## Crystals that contain fluorine: minimum optical phonon frequency, formation energy and volume per atom

Calculations with UPET at the PET-MAD-S 1.6 level furnish the minimum optical phonon frequency, formation energy and volume per atom of the 9 crystals that contain fluorine collected in the following table.

| crystal | structure | min. optical phonon at Γ (cm⁻¹) | formation energy (eV/atom) | volume per atom (Å³) |
|---|---|---|---|---|
| InAsF4 | Cmmm | -318.05 | -1.87 | 18.473 |
| CsRbSnF6 | P3m1 | 55.27 | -3.02 | 18.048 |
| KLi2InF6 | Fm-3m | -267.32 | -2.58 | 18.035 |
| Cs2NaAgF6 | Fm-3m | -91.90 | -2.33 | 17.400 |
| Rb2CaZnF6 | P4/mmm | 72.05 | -3.28 | 15.786 |
| SrCdF4 | R-3m | 85.31 | -3.38 | 14.494 |
| Na3LuF6 | P2_1/c | -55.55 | -3.55 | 13.507 |
| Ba2SiGeF12 | C2/m | -49.43 | -3.63 | 13.460 |
| RbMgF3 | cubic perovskite | 157.21 | -3.57 | 13.344 |

On the whole, crystals with a higher formation energy also have a larger volume per atom, though the tendency is not without exceptions. The tendency does not hold for Cs2NaAgF6 and CsRbSnF6. Although the formation energy of Cs2NaAgF6 is higher (-2.33 eV/atom as against -3.02 eV/atom), its volume per atom of 17.400 Å³ is smaller than the 18.048 Å³ of CsRbSnF6. The extremes of formation energy are found in InAsF4 (-1.87 eV/atom) and Ba2SiGeF12 (-3.63 eV/atom). In the table of phonon frequencies, a negative value denotes an imaginary frequency, which indicates that the structure is not stable in this form.